**Calculated mean nearest-neighbour distance and transverse speed of sound for crystals that contain selenium**

The table lists the mean nearest-neighbour distance and transverse speed of sound of 11 crystals that contain selenium, calculated with r2SCAN in GPAW.

```
crystal	structure	mean nearest-neighbour distance (Å)	transverse speed of sound (km/s)
GaAgHg2Se4	I-42m	2.520	1.489
Ga3CuAs2Se2	P-4m2	2.432	2.658
ZnCdSe2	I-42d	2.503	1.996
ZnIn2Se2S2	Cmm2	2.421	2.177
Na2HgSnSe3S	Cm	2.608	1.161
ZnHgSe2	P6_3mc	2.510	1.694
Zn4TeSe3	P-43m	2.484	2.324
ZnSe	zinc blende	2.448	2.410
Na3BiSe4	I-43m	2.784	0.836
ZnCd2Se3	I-4m2	2.560	1.864
Al4SeC2S	I-4	2.082	4.727
```

The mean nearest-neighbour distance mostly decreases as the transverse speed of sound increases, with some exceptions. One exception is ZnSe compared with ZnIn2Se2S2. Its transverse speed of sound of 2.410 km/s exceeds the 2.177 km/s of ZnIn2Se2S2, while its mean nearest-neighbour distance of 2.448 Å is larger than the 2.421 Å of ZnIn2Se2S2. Na3BiSe4 shows the largest mean nearest-neighbour distance in the table (2.784 Å). The smallest mean nearest-neighbour distance belongs to Al4SeC2S (2.082 Å).